### Crystals of space group P4/mmm that contain selenium: volume per atom and density

The table gives volume per atom and density of 13 crystals of space group P4/mmm that contain selenium. These are calculated values, obtained with PBE in VASP. The calculations do not give the mean atomic mass. The formula fixes it.

| crystal | volume per atom (Å³) | mean atomic mass (u) | density (g/cm³) |
|---|---|---|---|
| Be4Se | 12.44 | 23 | 3.07 |
| Zr3SeS2 | 17.46 | 69 | 6.61 |
| HfTeSe5 | 24.16 | 100 | 6.88 |
| Ti2Te2Se | 25.12 | 86 | 5.68 |
| Sr2SeO | 25.42 | 68 | 4.41 |
| Ge3SbSe | 26.90 | 84 | 5.17 |
| Ga2SeS3 | 28.07 | 52 | 3.10 |
| InSe5 | 28.14 | 85 | 5.01 |
| BiSb2Se | 28.26 | 133 | 7.81 |
| MgBe2SeS2 | 28.51 | 31 | 1.80 |
| SiSnTeSe3 | 30.03 | 85 | 4.71 |
| GaBiSe4 | 30.19 | 99 | 5.45 |
| TiSb2Se2 | 46.18 | 90 | 3.23 |

Crystals with a higher mean atomic mass mostly have a higher density as well. An exception: TiSb2Se2 has a higher mean atomic mass than Zr3SeS2 (90 u, 69 u), but a lower density (3.23 g/cm³, 6.61 g/cm³). The volume per atom of TiSb2Se2 is 46.18 Å³. For Zr3SeS2 it is 17.46 Å³. This is why TiSb2Se2 is less dense, even with heavier atoms. Density equals mean atomic mass divided by volume per atom. The density of BiSb2Se is the highest in the set (7.81 g/cm³). The density of MgBe2SeS2 is the lowest (1.80 g/cm³).